The density of states near the Fermi level and mean nearest-neighbour distance below are computed values. We got them with PBEsol in SIESTA, for 11 films with (001) faces.

```
crystal        crystal structure                    film  DOS within 0.2 eV of the Fermi level (states/eV per atom)  mean nearest-neighbour distance (Å)
ZrN(001)               rock salt                   6.8 Å                                                        0.3                                 2.22
BaNi2As2(001)               C2/m                   3.9 Å                                                        0.6                                 2.44
VNi2(001)                      –  8 Å, Ni at the surface                                                        1.4                                 2.45
CoCu2(001)                I4/mmm                  11.0 Å                                                        0.9                                 2.45
TiSi2(001)                  Cmcm                   8.9 Å                                                        0.3                                 2.48
MgNiTe4(001)              P2_1/c                   6.7 Å                                                        0.4                                 2.60
Pd(001)                      fcc                   3.9 Å                                                        2.1                                 2.69
Pt(001)                      fcc                   3.9 Å                                                        1.8                                 2.70
Ti(001)                      fcc                  16.2 Å                                                        1.9                                 2.81
LaS(001)               rock salt                  11.6 Å                                                        0.6                                 2.85
YSb(001)               rock salt                  15.3 Å                                                        0.1                                 3.02
```

Sort by the mean nearest-neighbour distance and look at the density of states near the Fermi level. It jumps around. No clear relation.